**Table of crystals that contain sulfur with their computed effective hole mass and band gap**

For 9 crystals that contain sulfur we calculated the effective hole mass and band gap with vdW-DF-cx in SIESTA 5.4.2, and the table collects the results. Before any of this, the structures had already been relaxed with PBEsol.

| crystal | structure | hole mass (mₑ) | band gap (eV) |
|---|---|---|---|
| Al2S3 | Cc | 1.4 | 2.80 |
| RbMnCuS2 | I-4m2 | 1.2 | 1.31 |
| Mg8Se3S5 | P3m1 | 0.8 | 2.85 |
| Al3GaS6 | R-3 | 0.7 | 1.26 |
| Mg5TeS4 | I-4m2 | 0.6 | 1.79 |
| Zn5TeS4 | I-4m2 | 0.5 | 1.27 |
| Zn8Se3S5 | P3m1 | 0.4 | 1.80 |
| Cd8Se3S5 | P3m1 | 0.3 | 0.83 |
| Zn3Cd5Se7S | R3m | 0.3 | 0.76 |

The band gap and the effective hole mass mostly go up together here. Where the band gap is larger, the effective hole mass is usually larger too. One pair that breaks the pattern is Zn8Se3S5 and Al3GaS6. The band gap of Zn8Se3S5 is 1.80 eV and that of Al3GaS6 is 1.26 eV, yet the effective hole mass of Zn8Se3S5, 0.4 mₑ, is smaller than the 0.7 mₑ of Al3GaS6.